Table of lattice parameter c and mean nearest-neighbour distance: crystals of space group I-4

Calculated with BEEF-vdW in VASP, the lattice parameter c and mean nearest-neighbour distance of 12 crystals of space group I-4 are collected in the table below. Of the quantities shown, the mean atomic mass is the one set by the formula alone.

| crystal | c (Å) | mean atomic mass (u) | mean nearest-neighbour distance (Å) |
|---|---|---|---|
| HfGe2SnO8 | 10.83 | 47.54 | 1.85 |
| ZrHfGe2O8 | 10.70 | 45.25 | 1.85 |
| MgCdSi2P4 | 10.42 | 39.60 | 2.34 |
| Cu2ZnSnS4 | 11.00 | 54.93 | 2.36 |
| MgCdGe2P4 | 10.88 | 50.73 | 2.42 |
| MgBePb2As4 | 12.29 | 93.43 | 2.46 |
| MgCdSn2P4 | 11.68 | 62.25 | 2.56 |
| MgCdPb2P4 | 12.11 | 84.38 | 2.59 |
| ZnCu2GeTe4 | 12.23 | 96.94 | 2.63 |
| Al2CuAgTe4 | 12.26 | 91.97 | 2.68 |
| TiAlAgTe4 | 11.90 | 99.02 | 2.68 |
| AlAgPbTe4 | 12.23 | 121.78 | 2.74 |

Where the lattice parameter c is larger, the mean atomic mass is usually higher too. The tendency fails for Al2CuAgTe4 and TiAlAgTe4. Although Al2CuAgTe4 has the larger lattice parameter c, 12.26 Å against 11.90 Å, its mean atomic mass of 91.97 u is lower than the 99.02 u of TiAlAgTe4.